# Calculated values for crystals that contain silicon, minimum direct gaps

The following table gives calculated minimum direct gaps for 17 crystals that contain silicon. The calculations used rSCAN and were carried out in VASP. Before these calculations, all structures had been relaxed with PBEsol. The mean atomic mass in the table is not a calculated result. It follows directly from the formula.

```
crystal,mean atomic mass (u),minimum direct gap (eV)
TiSiO4 (I-4),23.3,4.7
Si2GeSn (R3m),61.9,0.2
FeSi (P2_13),42.0,0.3
Cs2SiI3Cl3 (R3m),86.8,1.4
SnSiO4 (C2),35.1,3.6
Zr2HfSiO8 (Pmmm),43.1,2.2
Si7Ge (Amm2),33.7,0.9
SiGe2SnO8 (Pm),35.0,2.4
Si3Ge (Fmm2),39.2,0.5
SiGe5N8 (Pm),35.9,3.1
ZrSi3O8 (Pm),25.3,4.5
Si2SnO6 (C2),30.1,4.2
TiSiO4 (F-43m),23.3,4.7
Hf3Si3N8 (Pm),52.3,2.6
OsSi (P2_13),109.2,0.7
Si15Ge (Amm2),30.9,0.9
ZrSi3O8 (P2/m),25.3,1.8
```

The mean minimum direct gap is 3.5 eV among the 8 crystals that contain oxygen and 1.2 eV among those that do not. The table shows an inverse tendency between minimum direct gap and mean atomic mass. A larger minimum direct gap mostly comes with a lower mean atomic mass. Hf3Si3N8 and Si7Ge go against this tendency. The minimum direct gap of Hf3Si3N8 (2.6 eV) is larger than that of Si7Ge (0.9 eV), yet its mean atomic mass (52.3 u) is higher than the mean atomic mass of Si7Ge (33.7 u).